Comparison of lattice parameter a and maximum atomic spin moment across crystals of space group P4/mmm that contain cobalt

Listed below are 6 crystals of space group P4/mmm that contain cobalt with their lattice parameter a and maximum atomic spin moment. All values were computed with vdW-DF-C09 using SIESTA.

```
crystal    a (Å)  max. spin moment of an atom (μB)
CoPt       2.660                             1.792
Fe2CoRh    2.888                             2.895
Fe3Co      3.989                             2.539
LaCoNiGe2  4.134                             0.470
CoCu3      4.172                             1.334
CoMo3      4.244                             1.176
```

No crystal in the table exceeds the lattice parameter a of CoMo3, which is 4.244 Å. None falls below that of CoPt, which is 2.660 Å. Where the lattice parameter a is larger, the maximum atomic spin moment is mostly smaller. Fe2CoRh and CoPt depart from this. Fe2CoRh has the larger lattice parameter a (2.888 Å against 2.660 Å), yet its maximum atomic spin moment is larger (2.895 μB against 1.792 μB).